Each of the 8 crystals of four elements in the table was calculated with HSE06 in the unnamed code, and the columns give the density of states near the Fermi level, band gap, formation energy and volume per atom that came out.

```
crystal     structure  DOS within 0.2 eV of the Fermi level (states/eV per atom)  band gap (eV)  formation energy (eV/atom)  volume per atom (Å³)
Nb4MoC2N3       P-6m2                                                       0.29           0.00                       -0.87                  10.7
HfTi2MoSi4         Pm                                                       0.36           0.00                       -0.66                  14.9
Ti2VMoN2         Imm2                                                       0.44           0.00                       -0.99                  11.7
InNi4Sn2Sb     I4/mmm                                                       0.49           0.00                        0.07                  17.6
ZrTiVN3          Imm2                                                       0.38           0.00                       -1.51                  10.0
ZrTa2MoSi2       Fmm2                                                       0.44           0.00                       -0.59                  16.3
In2Au2SnSb      P-4m2                                                       0.35           0.00                       -0.13                  24.8
Al3NiCuPt        P4mm                                                       0.24           0.00                       -0.69                  13.2
```

Among these crystals, ZrTiVN3 has the smallest volume per atom, 10.0 Å³, while In2Au2SnSb has the largest volume per atom, 24.8 Å³. Most crystals with a higher formation energy also show a larger volume per atom, but this holds as a tendency rather than a rule.

The tendency does not hold for Nb4MoC2N3 and Ti2VMoN2. The formation energy of Nb4MoC2N3 is higher, -0.87 eV/atom compared with -0.99 eV/atom, but its volume per atom, 10.7 Å³, is smaller than that of Ti2VMoN2, 11.7 Å³. The mean volume per atom is 10.8 Å³ among the 3 crystals that contain nitrogen and 17.4 Å³ among the rest.